A survey of density of states near the Fermi level, maximum shift of a host atom and outward shift of the neighbours in strontium vacancies

The following table gathers calculated values of the density of states near the Fermi level, maximum shift of a host atom and outward shift of the neighbours for 17 strontium vacancies. All of them come from PBE calculations carried out in VASP 6.6.1.

```json
[
  {"crystal": "SrSi2", "crystal structure": "I4_1/amd", "defect": "Sr vacancy, cell of 29 atoms", "DOS within 0.4 eV of the Fermi level (states/eV per atom)": 0.37, "max. shift of a host atom (Å)": 0.10, "mean outward shift of neighbours (Å)": 0.0},
  {"crystal": "Sr2Pd4SbAs2P", "crystal structure": "P4mm", "defect": "Sr vacancy (17-fold site), cell of 29 atoms", "DOS within 0.4 eV of the Fermi level (states/eV per atom)": 0.51, "max. shift of a host atom (Å)": 0.10, "mean outward shift of neighbours (Å)": 0.0},
  {"crystal": "SrHfCu2Sb4", "crystal structure": "P4mm", "defect": "Sr vacancy, cell of 31 atoms", "DOS within 0.4 eV of the Fermi level (states/eV per atom)": 0.43, "max. shift of a host atom (Å)": 0.09, "mean outward shift of neighbours (Å)": 0.0},
  {"crystal": "SrRuO3", "crystal structure": "Cmcm", "defect": "Sr vacancy, cell of 29 atoms", "DOS within 0.4 eV of the Fermi level (states/eV per atom)": 0.69, "max. shift of a host atom (Å)": 0.21, "mean outward shift of neighbours (Å)": 0.1},
  {"crystal": "Sr5Al9", "crystal structure": "R-3m", "defect": "Sr vacancy (18-fold site), cell of 27 atoms", "DOS within 0.4 eV of the Fermi level (states/eV per atom)": 0.49, "max. shift of a host atom (Å)": 0.19, "mean outward shift of neighbours (Å)": 0.0},
  {"crystal": "SrAl4", "crystal structure": "I4/mmm", "defect": "Sr vacancy, cell of 24 atoms", "DOS within 0.4 eV of the Fermi level (states/eV per atom)": 0.29, "max. shift of a host atom (Å)": 0.06, "mean outward shift of neighbours (Å)": 0.0},
  {"crystal": "Sr2TiTaO6", "crystal structure": "P4/mmm", "defect": "Sr vacancy, cell of 29 atoms", "DOS within 0.4 eV of the Fermi level (states/eV per atom)": 0.14, "max. shift of a host atom (Å)": 0.12, "mean outward shift of neighbours (Å)": 0.1},
  {"crystal": "SrNi2As2", "crystal structure": "I4/mmm", "defect": "Sr vacancy, cell of 24 atoms", "DOS within 0.4 eV of the Fermi level (states/eV per atom)": 0.68, "max. shift of a host atom (Å)": 0.07, "mean outward shift of neighbours (Å)": 0.0},
  {"crystal": "SrPd2", "crystal structure": "cubic Laves", "defect": "Sr vacancy, cell of 23 atoms", "DOS within 0.4 eV of the Fermi level (states/eV per atom)": 0.45, "max. shift of a host atom (Å)": 0.48, "mean outward shift of neighbours (Å)": -0.1},
  {"crystal": "SrPtAs", "crystal structure": "P6_3/mmc", "defect": "Sr vacancy, cell of 23 atoms", "DOS within 0.4 eV of the Fermi level (states/eV per atom)": 0.66, "max. shift of a host atom (Å)": 0.04, "mean outward shift of neighbours (Å)": 0.0},
  {"crystal": "Sr5Si3", "crystal structure": "I4/mcm", "defect": "Sr vacancy (4-fold site), cell of 31 atoms", "DOS within 0.4 eV of the Fermi level (states/eV per atom)": 0.59, "max. shift of a host atom (Å)": 0.24, "mean outward shift of neighbours (Å)": 0.1},
  {"crystal": "SrN2", "crystal structure": "I4/mmm", "defect": "Sr vacancy, cell of 23 atoms", "DOS within 0.4 eV of the Fermi level (states/eV per atom)": 0.53, "max. shift of a host atom (Å)": 0.07, "mean outward shift of neighbours (Å)": 0.1},
  {"crystal": "SrAu2", "crystal structure": "P6/mmm", "defect": "Sr vacancy, cell of 35 atoms", "DOS within 0.4 eV of the Fermi level (states/eV per atom)": 0.30, "max. shift of a host atom (Å)": 0.08, "mean outward shift of neighbours (Å)": 0.0},
  {"crystal": "SrAg2", "crystal structure": "Imma", "defect": "Sr vacancy, cell of 23 atoms", "DOS within 0.4 eV of the Fermi level (states/eV per atom)": 0.36, "max. shift of a host atom (Å)": 0.12, "mean outward shift of neighbours (Å)": 0.0},
  {"crystal": "SrPt2", "crystal structure": "cubic Laves", "defect": "Sr vacancy, cell of 23 atoms", "DOS within 0.4 eV of the Fermi level (states/eV per atom)": 0.51, "max. shift of a host atom (Å)": 0.35, "mean outward shift of neighbours (Å)": 0.0},
  {"crystal": "Sr3Ti2NbO9", "crystal structure": "P4/mmm", "defect": "Sr vacancy (site 2 of 2), cell of 29 atoms", "DOS within 0.4 eV of the Fermi level (states/eV per atom)": 0.00, "max. shift of a host atom (Å)": 0.12, "mean outward shift of neighbours (Å)": 0.1},
  {"crystal": "Sr2CuO3", "crystal structure": "Immm", "defect": "Sr vacancy, cell of 29 atoms", "DOS within 0.4 eV of the Fermi level (states/eV per atom)": 0.18, "max. shift of a host atom (Å)": 0.20, "mean outward shift of neighbours (Å)": 0.2}
]
```

The maximum shift of a host atom does not follow the outward shift of the neighbours in any recognisable way across this set.